This entry records the band gap and volume per atom of 10 crystals of space group I-42d. The values came from HSE06 calculations run in VASP.

```
crystal,band gap (eV),volume per atom (Å³)
MgHgTe2,1.57,34.5
CaPbP2,1.48,29.7
InAgSe2,0.98,28.2
NaInS2,3.12,26.9
CdGeAs2,0.48,25.3
CdZnS2,2.59,22.5
ZnBeSe2,3.62,19.8
ZnSiP2,2.03,19.0
ZnCN2,4.86,13.5
ZnBeO2,4.57,9.0
```

In most cases, a crystal with a larger volume per atom showed a smaller band gap. MgHgTe2 and CdGeAs2 were one exception. Although MgHgTe2 had the larger volume per atom (34.5 Å³, against 25.3 Å³ for CdGeAs2), its band gap of 1.57 eV was larger than the 0.48 eV of CdGeAs2.